Here we have calculated the effective electron mass and minimum direct gap for 9 crystals that contain selenium, using RPBE as the method and SIESTA as the program, and collected the results in a table. For these calculations we started from crystal structures that had been relaxed with PBE. We should keep in mind that the mean atomic mass is fixed by the formula and is therefore not a calculated result.

| crystal | structure | electron mass (mₑ) | minimum direct gap (eV) | mean atomic mass (u) |
|---|---|---|---|---|
| Cd5Se4S | R3m | 0.084 | 0.8 | 91.00 |
| Na3Ag3Au2Se4 | Cm | 0.406 | 0.8 | 91.87 |
| Na3Li2Ag3Se4 | Cm | 0.213 | 0.5 | 60.20 |
| RuTeSe | Pmn2_1 | 0.750 | 0.9 | 102.55 |
| ZnCdPb6Se8 | P2/m | 0.218 | 0.6 | 128.30 |
| Mg2Cd2HgSe5 | P3m1 | 0.096 | 0.6 | 86.89 |
| LuAlSe3 | C2/m | 0.551 | 1.5 | 87.77 |
| Cd2HgSeS2 | P3m1 | 0.060 | 0.5 | 94.75 |
| K2Na3Ag3Se4 | Cm | 0.265 | 1.2 | 65.56 |

The effective electron mass and the minimum direct gap generally go up together here: where the effective electron mass is larger, the minimum direct gap is usually larger too. Not every pair follows the trend, however. Na3Li2Ag3Se4 has a larger effective electron mass than Cd5Se4S, with 0.213 mₑ compared with 0.084 mₑ, but its minimum direct gap of 0.5 eV is smaller than the 0.8 eV of Cd5Se4S.

It is worth remembering that such calculations say nothing about whether each of these crystals can be produced, and a few of them exist only on paper.